Change in volume per atom and density of states near the Fermi level across point defects in crystals that contain niobium

For 12 point defects in crystals that contain niobium we have calculated the change in volume per atom and density of states near the Fermi level with r2SCAN, and the runs were done in GPAW 26.7.0. The results are tabulated below.

```
crystal,crystal structure,defect,change in volume (%),DOS within 0.4 eV of the Fermi level (states/eV per atom)
TiTa2Nb3C6,Pm,16.7% Cl,9.59,0.409
TaNbC,Cm,16.7% P,4.76,0.369
Nb3MoN4,Pmm2,16.7% Sb,4.00,0.322
TaNbC2,P-3m1,25% Sb,3.13,0.344
TiTa2NbC4,Cmmm,25% B,2.29,0.302
Ta2NbSi6,C222,16.7% Al,2.04,0.245
TaNbCN,P3m1,25% Zr,1.72,0.387
Nb3W2C2N3,P3m1,25% B,0.90,0.223
Ta2NbIr,Heusler,25% Pd,0.54,0.599
TaNb3C2N2,Pmm2,25% O,0.10,0.449
Nb3Ga,Pm-3n,12.5% Al,0.00,1.180
Ta2NbN3,P-62c,25% V,-2.77,0.144
```

For density of states near the Fermi level, the extremes are Nb3Ga with 12.5% Al at 1.180 states/eV per atom and Ta2NbN3 with 25% V at 0.144 states/eV per atom, the former being the highest and the latter the lowest in the set. As far as this table goes, knowing the density of states near the Fermi level of a crystal tells one little about its change in volume per atom.